### Calculated change in volume per atom, distance to the site's neighbours and density of states near the Fermi level for point defects in crystals that contain carbon

Using VASP with PBEsol, the change in volume per atom, distance to the site's neighbours and density of states near the Fermi level were calculated for 10 point defects in crystals that contain carbon, and the results are collected in the table below.

| crystal | crystal structure | defect | change in volume (%) | mean distance to neighbours (Å) | DOS within 0.4 eV of the Fermi level (states/eV per atom) |
|---|---|---|---|---|---|
| Ti4C3 | C2/m | 25% Pb, +3% biaxial strain in the (10-10) plane | 7.32 | 2.308 | 0.56 |
| Ta2Si3C5 | I-4m2 | 10% N | -1.16 | 1.969 | 0.45 |
| Ti3Mo3Si2C4 | P3m1 | 16.7% Hf | 1.81 | 2.193 | 0.45 |
| Ti4CN3 | Pmmm | 16.7% O | 0.59 | 2.196 | 0.37 |
| NbWC | P3m1 | Ta-doped, cell of 27 atoms | 0.53 | 2.149 | 0.37 |
| WMoC2 | Pmm2 | 25% B | 2.14 | 2.211 | 0.35 |
| VSi3C4 | P3m1 | N-doped, cell of 32 atoms | -0.65 | 1.917 | 0.33 |
| Ti2CN | R-3m | 12.5% Mo | 0.50 | 2.144 | 0.33 |
| MoC | WC type | 12.5% Mn | -2.69 | 2.119 | 0.26 |
| Hf2Ti2C3N | R3m | 8.33% B | 0.63 | 2.255 | 0.20 |

Of the crystals in the table, Ti4C3 with 25% Pb has the largest change in volume per atom, at 7.32 %, and MoC with 12.5% Mn has the smallest change in volume per atom, at -2.69 %. As a rough trend, the change in volume per atom is larger for crystals whose distance to the site's neighbours is larger. An exception is MoC with 12.5% Mn: its distance to the site's neighbours is larger than that of N-doped VSi3C4 (2.119 Å against 1.917 Å), yet its change in volume per atom is smaller (-2.69 % against -0.65 %). For the crystals that contain titanium, 5 in total, the mean change in volume per atom is 2.17 %. For the rest it is -0.37 %.